This table covers 13 films with (11-20) faces. Their mean nearest-neighbour distance and band gap were obtained from calculations with PW91 in SIESTA 5.4.2.

| crystal | crystal structure | film | mean nearest-neighbour distance (Å) | band gap (eV) |
|---|---|---|---|---|
| MgZnO2(11-20) | R-3m | 4.5 Å | 2.0429 | 0.20 |
| Zr2CN(11-20) | R-3m | 8.2 Å | 2.2235 | 0.00 |
| CoCu(11-20) | WC type | 3.7 Å | 2.3498 | 0.00 |
| NiAs(11-20) | – | 7 Å, Ni at the surface | 2.3583 | 0.00 |
| IrRu(11-20) | R-3m | 8.1 Å | 2.5989 | 0.00 |
| Ti4PdSi(11-20) | P-6m2 | 4.5 Å | 2.6120 | 0.00 |
| Ti(11-20) | P6/mmm | 4.5 Å | 2.6529 | 0.00 |
| CdHgTeSe(11-20) | R3m | 6.8 Å | 2.7089 | 1.27 |
| SiGe2Pb3(11-20) | P3m1 | 9.0 Å | 2.7709 | 0.00 |
| MgTe(11-20) | wurtzite | 11.4 Å | 2.7921 | 2.69 |
| Sb(11-20) | R-3m | 8.8 Å | 2.9112 | 0.00 |
| LuMg(11-20) | – | 10 Å, Lu at the surface | 3.2248 | 0.00 |
| Lu2YMg3(11-20) | – | 10 Å, Y at the surface | 3.2263 | 0.00 |

The table shows no clear relation between the mean nearest-neighbour distance and the band gap. A close match in mean nearest-neighbour distance between SiGe2Pb3(11-20) (2.7709 Å) and MgTe(11-20) (2.7921 Å) does not extend to the band gap, which is 0.00 eV and 2.69 eV respectively.